For 9 point defects in crystals that contain gold, the maximum atomic spin moment and density of states near the Fermi level were calculated with PBEsol, using GPAW 26.7.0, and the results are collected in the following table.

```
crystal   crystal structure                                    defect  max. spin moment of an atom (μB)  DOS within 0.4 eV of the Fermi level (states/eV per atom)
AuSn              NiAs type                Mo-doped, cell of 32 atoms                              2.31                                                       0.41
Co2AuSn               P-6m2                                    25% Pd                              1.25                                                       1.12
Li2GaAu               F-43m                Mn-doped, cell of 32 atoms                              3.42                                                       0.33
MnAu              CsCl type              Au vacancy, cell of 31 atoms                              3.73                                                       0.61
Au                      fcc                                  12.5% Co                              1.80                                                       0.64
NiAuO2                P-4m2                                    25% Cl                              0.59                                                       0.64
Au5Sn                   R32                 V-doped, cell of 24 atoms                              2.15                                                       0.38
In2CoAu2               P3m1  far pair of Cu dopants, cell of 30 atoms                              0.98                                                       0.78
MnAuSn         half-Heusler              Sn vacancy, cell of 23 atoms                              3.96                                                       0.39
```

On the whole, a larger maximum atomic spin moment is accompanied by a lower density of states near the Fermi level, though some exceptions occur. The trend does not hold for the Au vacancy in MnAu and V-doped Au5Sn: although the Au vacancy in MnAu has the larger maximum atomic spin moment of the two (3.73 μB against 2.15 μB), its density of states near the Fermi level of 0.61 states/eV per atom is higher than the 0.38 states/eV per atom of V-doped Au5Sn. Of the crystals listed, Co2AuSn with 25% Pd has the highest density of states near the Fermi level (1.12 states/eV per atom), while Mn-doped Li2GaAu has the lowest density of states near the Fermi level (0.33 states/eV per atom).